We calculated the density, band gap and lattice parameter a of 9 crystals with the fluorite structure with r2SCAN+D3(BJ), using VASP 6.6.1, and the results are listed below. The mean atomic mass column is not computed by the method. It is fixed by the formula of each crystal.

| crystal | density (g/cm³) | mean atomic mass (u) | band gap (eV) | a (Å) |
|---|---|---|---|---|
| CaH2 | 1.8 | 14.03 | 0.526 | 5.3823 |
| BeCl2 | 2.5 | 26.64 | 2.524 | 5.9524 |
| SrH2 | 3.0 | 29.88 | 1.177 | 5.8293 |
| CuN2 | 5.7 | 30.52 | 0.000 | 3.3492 |
| MoO2 | 7.1 | 42.65 | 1.304 | 4.9187 |
| LuH2 | 9.5 | 59.00 | 0.000 | 4.9856 |
| ZrSe2 | 5.9 | 83.06 | 0.000 | 6.5512 |
| HgCl2 | 6.3 | 90.50 | 0.350 | 6.5851 |
| AuSb2 | 9.3 | 146.83 | 0.000 | 6.7929 |

- If you compare pairs of crystals, the one with the higher density mostly also has the higher mean atomic mass.
- Not every pair follows this. For MoO2 the density is 7.1 g/cm³ and the mean atomic mass is 42.65 u. For ZrSe2 they are 5.9 g/cm³ and 83.06 u. So the higher density here comes with the lower mean atomic mass.
- The heavier atoms of ZrSe2 would by themselves make it denser than MoO2. It is less dense all the same, because each atom takes up more room, 23.430 Å³ compared with 9.916 Å³.
- The highest density in the table belongs to LuH2 (9.5 g/cm³). The lowest density belongs to CaH2 (1.8 g/cm³).